### Point defects in crystals that contain aluminium: calculated distance to the site's neighbours and change in volume per atom

The table below gives the distance to the site's neighbours and change in volume per atom for 18 point defects in crystals that contain aluminium. All values were obtained from LDA calculations carried out in VASP.

| crystal | crystal structure | defect | mean distance to neighbours (Å) | change in volume (%) |
|---|---|---|---|---|
| Ga3AlN4 | P3m1 | Si-doped, cell of 32 atoms | 2.221 | 5.32 |
| Y2Sc3AlN6 | P3m1 | 25% Ba | 2.723 | 3.63 |
| Al3GaO6 | R3 | Zr-doped, cell of 40 atoms | 2.106 | 3.30 |
| AlGaInAs3 | Pmm2 | Sn-doped, cell of 24 atoms | 2.630 | 3.17 |
| Li2AlAg | F-43m | Pb-doped, cell of 32 atoms | 2.788 | 2.52 |
| AlGaIn2As4 | Pmm2 | Sn-doped, cell of 32 atoms | 2.658 | 2.32 |
| Al4CuRu | R-3m | Pb-doped, cell of 24 atoms | 2.660 | 1.84 |
| Al2CoCu | Cmmm | Au-doped, cell of 36 atoms | 2.517 | 1.70 |
| AlGa4P5 | R3m | 20% Si | 2.409 | 1.55 |
| AlGaIn4N6 | P3m1 | 25% Sn | 2.148 | 1.36 |
| Al2InAsP2 | P3m1 | 12.5% Se | 2.604 | 1.22 |
| Sc7AlN8 | Cmmm | Hf-doped, cell of 32 atoms | 2.197 | -0.01 |
| TiNbAl2Ru4 | R-3m | 25% Zn | 2.622 | -0.16 |
| AlGaBiSb | R3m | Se-doped, cell of 28 atoms | 2.609 | -0.43 |
| Al5GaSb6 | P3m1 | Zn-doped, cell of 36 atoms | 2.591 | -0.49 |
| Al2Cu | CdI2 type | 5.56% Zn | 2.720 | -0.53 |
| AlIn6Sb3As4 | Imm2 | 25% Si | 2.620 | -0.59 |
| AlGa3Sb2As2 | P3m1 | Si-doped, cell of 32 atoms | 2.372 | -2.07 |

Within this set, the distance to the site's neighbours and the change in volume per atom show no clear relation to each other. Averaged over the 4 crystals that contain nitrogen, the distance to the site's neighbours is 2.322 Å, against 2.565 Å for the others. Values of the distance to the site's neighbours span the interval between 2.106 Å, found for Zr-doped Al3GaO6, and 2.788 Å, found for Pb-doped Li2AlAg. Sn-doped AlGaInAs3 and AlIn6Sb3As4 with 25% Si have nearly the same distance to the site's neighbours (2.630 Å and 2.620 Å) but clearly different values of the change in volume per atom (3.17 % and -0.59 %).